**Table of formation energy, density and volume per atom for crystals of space group Imm2**

Here we list formation energy, density and volume per atom for 13 crystals of space group Imm2. The calculations used PBEsol and were run in SIESTA 5.4.2. Note on mean atomic mass: it is derived from the formula alone.

```
crystal,formation energy (eV/atom),density (g/cm³),mean atomic mass (u),volume per atom (Å³)
CdHg2Se2S,-0.38,7.03,117.3,27.712
GeSn8C,0.35,5.78,103.4,29.715
Zr2HfNi3Sn3,-0.70,8.86,99.2,18.609
Zn2SnTeSe2,-0.32,6.51,89.2,22.738
CdWPb2O6,-1.66,9.18,80.7,14.598
Ge9Sn,0.02,5.22,77.2,24.559
BaZn2Si2,-0.29,5.41,64.9,19.907
Si9Sn5,0.13,4.02,60.5,24.961
Rb2TiBr2Cl4,-2.10,3.53,57.8,27.197
ZnCdSnO3,-1.11,6.12,57.4,15.583
Al3Ga2AsP4,-0.47,3.30,41.9,21.085
NbVO4,-2.51,3.27,34.6,17.594
Mg2Zn2SiGeO8,-2.31,4.86,29.1,9.966
```

Crystals with a larger volume per atom mostly have a higher formation energy as well. There are exceptions. Rb2TiBr2Cl4 is an exception. Its volume per atom is larger than that of BaZn2Si2 (27.197 Å³ against 19.907 Å³). Yet its formation energy is lower: −2.10 eV/atom against −0.29 eV/atom. GeSn8C has the largest volume per atom in the table, 29.715 Å³. Mg2Zn2SiGeO8 has the smallest volume per atom, 9.966 Å³. The volume per atom is almost equal for CdHg2Se2S and Rb2TiBr2Cl4, at 27.712 Å³ and 27.197 Å³. The formation energy is not: −0.38 eV/atom for CdHg2Se2S, −2.10 eV/atom for Rb2TiBr2Cl4. Mean volume per atom: 14.435 Å³ for the 4 crystals that contain oxygen, 24.054 Å³ for the others.